Calculated distance to the site's neighbours and change in volume per atom of point defects in crystals that contain aluminium

The following table gives calculated values of the distance to the site's neighbours and change in volume per atom for 19 point defects in crystals that contain aluminium. All calculations were carried out with PET-OMat-S in UPET.

```
crystal     crystal structure                      defect  mean distance to neighbours (Å)  change in volume (%)
LaYAl4                  F-43m  Zr-doped, cell of 24 atoms                            3.275                  -3.1
LaAl2Ge2                P-3m1  Lu-doped, cell of 30 atoms                            3.022                  -1.6
Al4AsP3                  Amm2                      25% Pb                            2.708                  10.1
Al4Cu2PtRu               Cmm2                    6.25% Fe                            2.701                  -0.5
NaAlSi                 P4/nmm  Ga-doped, cell of 24 atoms                            2.688                   0.2
Al5GaSb6                   Cm                    6.67% Si                            2.654                  -0.3
AlPt                    P2_13  Ge-doped, cell of 32 atoms                            2.654                   0.5
TaAlCo2               Heusler  Sn-doped, cell of 32 atoms                            2.646                   1.5
AlIn4As5                  R3m                    6.67% Si                            2.583                  -0.3
AlGa2As3                   Cm  Mg-doped, cell of 24 atoms                            2.561                   1.3
Al2CoCu                P4/mmm                    12.5% Ru                            2.527                   1.1
LiAlS2                    R3m  Mg-doped, cell of 28 atoms                            2.500                   1.2
Al2AsP                    R3m  Ga-doped, cell of 32 atoms                            2.465                   0.0
YScAlN3                  P3m1  Cd-doped, cell of 24 atoms                            2.416                  -0.9
Al5GaP6                  C222                      20% Si                            2.304                  -2.0
Al4C3                    R-3m  Hg-doped, cell of 28 atoms                            2.272                   3.5
ScAl2GaO6                  R3  Co-doped, cell of 40 atoms                            1.965                   0.1
Ba2TaAlO6              P4/mmm  Si-doped, cell of 40 atoms                            1.884                  -0.1
Al2SiO5                  Pnma  Cr-doped, cell of 32 atoms                            1.782                   1.8
```

The largest distance to the site's neighbours in the table was that of Zr-doped LaYAl4, 3.275 Å, and the smallest was that of Cr-doped Al2SiO5, 1.782 Å. Across these crystals, the change in volume per atom did not follow the distance to the site's neighbours in any recognisable way.